## Results for films with (111) faces: mean nearest-neighbour distance and surface energy

Here we have 9 films with (111) faces. Their mean nearest-neighbour distance and surface energy were computed with CHGNet 0.3.0, using the chgnet package.

| crystal | crystal structure | film | mean nearest-neighbour distance (Å) | surface energy (J/m²) |
|---|---|---|---|---|
| Fe(111) | bcc | 4.9 Å | 2.3664 | 1.837 |
| Au(111) | fcc | 14.4 Å | 2.9035 | 0.356 |
| YSn3(111) | Cu3Au type | 5.4 Å | 3.1869 | 0.341 |
| Ir(111) | fcc | 13.3 Å | 2.7005 | 1.641 |
| K2S(111) | antifluorite | 17.2 Å | 3.2375 | 0.099 |
| Mo(111) | bcc | 7.3 Å | 2.5863 | 2.421 |
| Ru(111) | fcc | 19.6 Å | 2.6435 | 1.624 |
| MgAg3(111) | Cu3Au type | 4.8 Å | 2.8652 | 0.367 |
| FePd3(111) | Cu3Au type | 6.6 Å | 2.6685 | 0.892 |

On the whole, a crystal with a higher surface energy usually has a smaller mean nearest-neighbour distance. Look at Ir(111) and Ru(111) to see that the rule is not strict: Ir(111) has a higher surface energy (1.641 J/m² against 1.624 J/m²), but a larger mean nearest-neighbour distance (2.7005 Å against 2.6435 Å).